Calculations with r2SCAN+SOC in the unnamed code gave the density of states near the Fermi level, mean nearest-neighbour distance and density of 9 crystals of three elements, which are listed in the table.

| crystal | structure | DOS within 0.2 eV of the Fermi level (states/eV per atom) | mean nearest-neighbour distance (Å) | density (g/cm³) |
|---|---|---|---|---|
| BaAl3Cu | I4mm | 0.419 | 2.7559 | 4.259 |
| MgGa3Pt | I4mm | 0.317 | 2.5866 | 8.069 |
| TaW2Si6 | Fmmm | 0.246 | 2.6191 | 9.626 |
| La2BiTe | I4_1/amd | 0.501 | 3.2785 | 7.180 |
| TiZnAg2 | Heusler | 0.469 | 2.7529 | 8.504 |
| InCd2N | R-3m | 0.351 | 2.5369 | 7.830 |
| Zr3TaC4 | Pm-3m | 0.194 | 2.3196 | 8.359 |
| Ti3TaC4 | Pm-3m | 0.210 | 2.1824 | 7.440 |
| TaV2Ge6 | C222 | 0.472 | 2.5908 | 8.836 |

At the two ends of the range of mean nearest-neighbour distance stood La2BiTe with 3.2785 Å and Ti3TaC4 with 2.1824 Å. Where the mean nearest-neighbour distance was larger, the density of states near the Fermi level was mostly higher too. An example that did not follow was BaAl3Cu against TaV2Ge6. The mean nearest-neighbour distance was 2.7559 Å for BaAl3Cu and 2.5908 Å for TaV2Ge6, yet the density of states near the Fermi level of BaAl3Cu (0.419 states/eV per atom) was lower than that of TaV2Ge6 (0.472 states/eV per atom). Likewise, TaW2Si6 had a larger mean nearest-neighbour distance than InCd2N, 2.6191 Å compared with 2.5369 Å. Its density of states near the Fermi level, at 0.246 states/eV per atom, was nevertheless lower than the 0.351 states/eV per atom recorded for InCd2N. Although TaW2Si6 and TaV2Ge6 were close in mean nearest-neighbour distance, at 2.6191 Å and 2.5908 Å, their densities of states near the Fermi level of 0.246 states/eV per atom and 0.472 states/eV per atom were clearly apart.